Each row of the table is one of 12 crystals of space group P3m1, and the columns give its lattice thermal conductivity at 300 K and elastic constant C12. The numbers were calculated in UPET with PET-MAD-S 1.6.

```
crystal	lattice thermal conductivity at 300 K (W/(m K))	C12 (GPa)
CdHgS2	1.54	51.8
ScGa5N6	84.47	117.1
ScAlAs2	5.92	45.3
BeHgS2	3.78	45.4
GaInN2	80.09	111.8
Al2BAs3	47.94	44.4
GaIn2SbAs2	10.39	34.0
Si11Sn	49.53	51.2
ScAl5N6	97.12	114.5
Al2InAsP2	24.65	44.9
ScIn5N6	54.26	110.5
Si5Sn	43.74	45.9
```

The lattice thermal conductivity at 300 K ranges from 1.54 W/(m K) for CdHgS2 to 97.12 W/(m K) for ScAl5N6. As a rule, the elastic constant C12 is higher where the lattice thermal conductivity at 300 K is higher. This is a tendency, not a strict law. Compare Al2BAs3 with CdHgS2. Although Al2BAs3 has the higher lattice thermal conductivity at 300 K (47.94 W/(m K), against 1.54 W/(m K)), its elastic constant C12 of 44.4 GPa is lower than the 51.8 GPa of CdHgS2. The lattice thermal conductivity at 300 K decreases steadily as one element moves down its group of the periodic table: ScAl5N6 97.12 W/(m K), ScGa5N6 84.47 W/(m K), ScIn5N6 54.26 W/(m K). The mean lattice thermal conductivity at 300 K is 78.98 W/(m K) among the 4 crystals that contain nitrogen and 23.44 W/(m K) among the others.